## How crystals that contain silver differ in transverse speed of sound and Poisson's ratio

Calculations with PBEsol in the unnamed plane-wave code give the transverse speed of sound and Poisson's ratio of 13 crystals that contain silver, collected in the table below.

| crystal | structure | transverse speed of sound (km/s) | Poisson's ratio |
|---|---|---|---|
| Al4Co2AgRu | I4/mmm | 3.657 | 0.2749 |
| Ca6Ag6SbAsP4 | P-6 | 2.782 | 0.2532 |
| Y2ScCu2AgO6 | C2 | 2.650 | 0.3695 |
| AgAsN2 | I-42d | 2.548 | 0.3612 |
| NiAg | R-3m | 2.436 | 0.3337 |
| TaAgPt3 | Cm | 2.241 | 0.3307 |
| BaAgBi | P6_3/mmc | 1.775 | 0.2411 |
| BaLiAgGeSe4 | I-4 | 1.770 | 0.3156 |
| AgPdSnSb | P3m1 | 1.723 | 0.3665 |
| AgPdSn2 | P-3m1 | 1.628 | 0.3825 |
| ZrAg | R-3m | 1.615 | 0.3997 |
| TmInAg2 | Heusler | 1.420 | 0.3773 |
| AgSn3 | P-6m2 | 1.067 | 0.4286 |

Looking at Poisson's ratio alone, AgSn3 leads with 0.4286, and BaAgBi trails with 0.2411. Where the Poisson's ratio is higher, the transverse speed of sound is mostly lower. Y2ScCu2AgO6 and BaLiAgGeSe4 go against this tendency. Y2ScCu2AgO6 has the higher Poisson's ratio (0.3695 against 0.3156), yet its transverse speed of sound is higher than that of BaLiAgGeSe4: 2.650 km/s compared with 1.770 km/s. On average, the Poisson's ratio comes to 0.3925 for the 3 crystals that contain tin, and to 0.3257 for the rest.